Point defects in crystals that contain calcium: gap between filled and empty levels and maximum atomic spin moment

Calculations with PBEsol in SIESTA 5.4.2 gave the gap between filled and empty levels and maximum atomic spin moment of 8 point defects in crystals that contain calcium, which are collected in the table. The crystal structures had been relaxed beforehand with a different method, r2SCAN.

| crystal | crystal structure | defect | gap between filled and empty levels (eV) | max. spin moment of an atom (μB) |
|---|---|---|---|---|
| CaLi2SiO4 | I-42m | Ca vacancy, cell of 31 atoms | 0.000 | 0.288 |
| Ca2Br3Cl | Pm | Ag-doped, cell of 24 atoms | 0.000 | 0.270 |
| CaTaAlO5 | C2/c | Cd-doped, cell of 32 atoms | 0.126 | 0.237 |
| Ca2SnO4 | Pbam | C-doped, cell of 56 atoms | 0.982 | 1.261 |
| CaWO4 | I4_1/a | Bi-doped, cell of 48 atoms | 0.000 | 0.248 |
| CaMo2PbO8 | I-4 | 12.5% Cl | 0.243 | 0.709 |
| CaCdSi2O6 | C2/c | Cd vacancy, cell of 39 atoms | 0.000 | 0.289 |
| Ca2BrN | R-3m | Ca vacancy, cell of 27 atoms | 0.282 | 0.574 |

The data show that a larger maximum atomic spin moment is usually found alongside a larger gap between filled and empty levels. Cd-doped CaTaAlO5 and the Ca vacancy in CaLi2SiO4 do not follow the tendency. The gap between filled and empty levels is 0.126 eV for Cd-doped CaTaAlO5 and 0.000 eV for the Ca vacancy in CaLi2SiO4, so larger for Cd-doped CaTaAlO5, while the maximum atomic spin moment of Cd-doped CaTaAlO5 (0.237 μB) is smaller than that of the Ca vacancy in CaLi2SiO4 (0.288 μB).